### Crystals of space group Pm that contain tellurium: band gap and formation energy

This page collects calculated band gap and formation energy for 13 crystals of space group Pm that contain tellurium. The calculations used r2SCAN as implemented in VASP.

```
crystal,band gap (eV),formation energy (eV/atom)
Pb2TeSe,0.82,-0.584
Zn3HgTe2Se2,0.64,-0.561
SnPb3Te2Se2,0.65,-0.508
Cd3HgTe3S,0.24,-0.471
Cd2HgTe3,0.50,-0.437
Cd3Hg3Te4S2,0.00,-0.372
CuPb3Te2Se2,0.00,-0.368
Sn2Te2SeS,0.00,-0.244
Ge6Sn2TeSe7,0.40,-0.205
Sn2Te3Se,0.00,-0.188
ScGeSnSb3Te8,0.00,-0.178
In3Ge2BiTe8,0.00,-0.081
GeSnBiSb3Te8,0.00,-0.011
```

The band gap mostly runs against the formation energy. A crystal whose formation energy is higher usually has a smaller band gap. Ge6Sn2TeSe7 goes against this tendency. Its formation energy is higher than that of Cd3Hg3Te4S2 (-0.205 eV/atom against -0.372 eV/atom), yet its band gap is larger (0.40 eV against 0.00 eV). The formation energy is highest for GeSnBiSb3Te8 and lowest for Pb2TeSe, with values of -0.011 eV/atom and -0.584 eV/atom. Crystals that contain germanium (4 of them) average -0.119 eV/atom in formation energy, compared with -0.415 eV/atom for the remaining entries.